Below are maximum gap near the Fermi level and maximum atomic spin moment of 18 point defects in crystals that contain oxygen. All values were calculated with PBE in GPAW.

| crystal | crystal structure | defect | max. gap near the Fermi level (eV) | max. spin moment of an atom (μB) |
|---|---|---|---|---|
| SiO2 | C2 | 25% Al | 5.33 | 0.2 |
| Al2O3 | R-3 | Cd-doped, cell of 40 atoms | 4.71 | 0.1 |
| ZrHfO4 | P-4m2 | F-doped, cell of 24 atoms | 4.23 | 0.2 |
| Sc3PO7 | R3m | 14.3% F | 3.73 | 0.2 |
| LaYO3 | P-3m1 | Ba-doped, cell of 30 atoms | 3.64 | 0.1 |
| Mg5ZnO6 | P2/m | Mg vacancy (site 2 of 3), cell of 23 atoms | 3.58 | 0.2 |
| BaO | rock salt | Ba vacancy, cell of 31 atoms | 2.45 | 0.1 |
| VInO4 | Cmcm | 16.7% Sn | 2.40 | 0.2 |
| AsPO4 | – | F-doped, sheet, cell of 24 atoms | 2.18 | 0.4 |
| Na3BrO | Pm-3m | S-doped, cell of 40 atoms | 2.05 | 0.1 |
| NbPO5 | P4/nmm | P vacancy, cell of 27 atoms | 2.02 | 0.7 |
| MgO | Pm-3n | Au-doped, cell of 24 atoms | 1.78 | 0.3 |
| BaZrO3 | cubic perovskite | 16.7% N | 1.75 | 0.3 |
| NbVO5 | Cm | V interstitial, cell of 29 atoms | 1.46 | 1.2 |
| Zr2TiSiO8 | I-4m2 | V-doped, cell of 36 atoms | 1.38 | 1.0 |
| AlInCu2O4 | Pnnm | In vacancy, cell of 31 atoms | 0.77 | 0.2 |
| MgZnO2 | P-4m2 | Cu-doped, +2% biaxial strain in the (001) plane, cell of 32 atoms | 0.64 | 0.6 |
| YMn2O4 | C2/c | 25% Fe | 0.39 | 4.3 |

The largest maximum gap near the Fermi level belongs to SiO2 with 25% Al (5.33 eV), the smallest to YMn2O4 with 25% Fe (0.39 eV). The maximum gap near the Fermi level and the maximum atomic spin moment tend to move in opposite directions: a larger maximum gap near the Fermi level mostly comes with a smaller maximum atomic spin moment. The trend fails for F-doped AsPO4 against the In vacancy in AlInCu2O4. Maximum gap near the Fermi level: 2.18 eV and 0.77 eV. Maximum atomic spin moment: 0.4 μB and 0.2 μB. So F-doped AsPO4 has the larger maximum gap near the Fermi level, yet its maximum atomic spin moment is larger.